**Refractive index, effective electron mass and static permittivity in crystals that contain chlorine**

We use VASP to calculate, with PBE, the refractive index, effective electron mass and static permittivity of 7 crystals that contain chlorine. The table collects the results.

| crystal | long-wavelength refractive index | electron mass (mₑ) | static relative permittivity |
|---|---|---|---|
| Na3LiBr3Cl (R3m) | 1.53 | 0.431 | 4.3 |
| Cs2YAgCl6 (Fm-3m) | 1.76 | 0.404 | 12.4 |
| Sr2H2BrCl (P4mm) | 1.91 | 0.579 | 10.1 |
| LuClO (P4/nmm) | 1.92 | 0.519 | 27.0 |
| Li6CdCl8 (Fm-3m) | 1.75 | 0.488 | 17.8 |
| Na2HCl (R-3m) | 1.66 | 0.534 | 10.1 |
| K2PtCl4 (P4/mmm) | 1.63 | 0.952 | 5.7 |

We find the largest effective electron mass for K2PtCl4, at 0.952 mₑ, and the smallest effective electron mass for Cs2YAgCl6, at 0.404 mₑ. Knowing the static permittivity of a crystal in this table tells us little about its effective electron mass.

Whether all of these crystals can be made remains open, since calculations of this kind do not settle it. Some exist only on paper.